Table of elastic constant C12, lattice parameter a and density for crystals of the ReO3 type

Calculations with PET-MAD-S 1.6 in UPET gave elastic constant C12, lattice parameter a and density for 9 crystals of the ReO3 type. The table collects the results.

| crystal | C12 (GPa) | a (Å) | density (g/cm³) |
|---|---|---|---|
| InF3 | 27 | 4.13 | 4.044 |
| WSe3 | 31 | 4.89 | 5.977 |
| MoO3 | 50 | 3.79 | 4.386 |
| ScF3 | 20 | 4.03 | 2.586 |
| YF3 | 16 | 4.35 | 2.949 |
| WS3 | 59 | 4.66 | 4.590 |
| TcO3 | 57 | 3.73 | 4.659 |
| OsO3 | 78 | 3.73 | 7.614 |
| WO3 | 43 | 3.80 | 7.041 |

Where the density is higher, the elastic constant C12 is usually higher too. Compare WO3 with WS3. The density of WO3 is higher: 7.041 g/cm³ against 4.590 g/cm³. The elastic constant C12 of WO3 is lower: 43 GPa against 59 GPa. Along WO3 7.041 g/cm³, WS3 4.590 g/cm³, WSe3 5.977 g/cm³, one element moves down its group. The density goes up at some steps and down at others. The mean density is 3.193 g/cm³ for crystals that contain fluorine. There are 3 of them. The remaining crystals average 5.711 g/cm³. Of the crystals in the table, OsO3 has the highest density, at 7.614 g/cm³. The lowest density belongs to ScF3, at 2.586 g/cm³.